**Results for point defects in crystals that contain oxygen: change in volume per atom, gap between filled and empty levels and distance to the site's neighbours**

The table below lists change in volume per atom, gap between filled and empty levels and distance to the site's neighbours for 10 point defects in crystals that contain oxygen. All values were calculated with r2SCAN in the unnamed plane-wave code.

```
crystal,crystal structure,defect,change in volume (%),gap between filled and empty levels (eV),mean distance to neighbours (Å)
TaNO,P2_1/c,"Hf-doped, cell of 24 atoms",1.2,0.000,2.164
MgCdSn2O6,R3,"Bi-doped, cell of 40 atoms",1.9,0.000,2.226
AlGaIn2O6,P-6m2,"Sn-doped, cell of 30 atoms",1.2,0.000,2.107
CO2,P3_121,"Al-doped, cell of 54 atoms",4.7,0.000,1.692
MgBi2O6,P4_2/mnm,12.5% As,-3.3,0.053,1.884
GeO2,Pbcn,"Co-doped, cell of 24 atoms",1.1,0.447,1.938
NiO,R-3m,"Ge-doped, cell of 64 atoms",2.1,0.518,2.201
Na4SeSO8,F222,"Cl-doped, cell of 28 atoms",8.1,0.997,2.673
Ti4Bi2O11,C2/m,"Ge-doped, cell of 51 atoms",0.2,1.425,2.247
Li2AlGaO4,C222_1,"Ag-doped, cell of 32 atoms",3.7,2.990,2.301
```

In most cases, a larger gap between filled and empty levels goes with a larger distance to the site's neighbours. Co-doped GeO2 and Bi-doped MgCdSn2O6 go against this. Co-doped GeO2 has the larger gap between filled and empty levels (0.447 eV against 0.000 eV), yet its distance to the site's neighbours is smaller: 1.938 Å against 2.226 Å.